Calculated shear modulus and bulk modulus for crystals of three elements

For this table I ran UPET with PET-OMAD-S on 11 crystals of three elements and took their shear modulus and bulk modulus from the output.

| crystal | shear modulus (GPa) | bulk modulus (GPa) |
|---|---|---|
| TaNbN2 (P321) | 163.6 | 282.88 |
| CrW2O9 (P-3m1) | 103.8 | 223.72 |
| Nb2MoB6 (R-3m) | 174.8 | 256.34 |
| InAuBi (half-Heusler) | 2.5 | 69.04 |
| In4P3N (P-43m) | 35.8 | 76.54 |
| Ga7AsN6 (R3m) | 58.9 | 147.20 |
| TaNbAs2 (Cm) | 58.7 | 156.11 |
| Cu2AgSn (Pmn2_1) | 32.5 | 106.91 |
| LuPtBi (P-43m) | 28.2 | 87.21 |
| Ga3InSb4 (R3m) | 23.5 | 45.70 |
| ZrV2B6 (R-3m) | 213.1 | 236.44 |

Where the bulk modulus is higher, the shear modulus is mostly higher as well. TaNbN2 and ZrV2B6 don't fit the trend. Although TaNbN2 has the higher bulk modulus (282.88 GPa versus 236.44 GPa), its shear modulus is lower: 163.6 GPa against 213.1 GPa. If I take only the 3 crystals that contain indium, the shear modulus averages 20.6 GPa. The others average 104.2 GPa. The shear modulus ranges from 2.5 GPa for InAuBi up to 213.1 GPa for ZrV2B6.